Table of band gaps for crystals that contain oxygen

The table lists the band gaps of 9 crystals that contain oxygen, calculated with LAK in VASP 6.6.1. Geometries were taken from a prior relaxation with PBEsol. The mean atomic mass is not a result of the calculations. It follows from the formula.

| crystal | structure | band gap (eV) | mean atomic mass (u) |
|---|---|---|---|
| ZrSiO4 | P6_3mc | 4.974 | 30.6 |
| CaSc2ZrO6 | R32 | 3.808 | 31.7 |
| BaCaTi2O6 | P4/mmm | 2.436 | 36.9 |
| SrHfAl2O6 | P4/mmm | 2.696 | 41.6 |
| HgAs2O6 | P-31m | 1.550 | 49.6 |
| WMo3O8 | R-3 | 0.000 | 50.0 |
| CsRbW4O12 | F-43m | 0.000 | 63.7 |
| TaPb2AsO6 | Pmm2 | 0.000 | 76.6 |
| HfNbPb2O6 | P4/mmm | 0.000 | 78.2 |

Where the band gap is larger, the mean atomic mass is usually lower. SrHfAl2O6 has a larger band gap than BaCaTi2O6, 2.696 eV against 2.436 eV, but a higher mean atomic mass, 41.6 u against 36.9 u. This runs against the trend.

Calculations of this kind say nothing about synthesisability. Some of the crystals listed are known only on paper.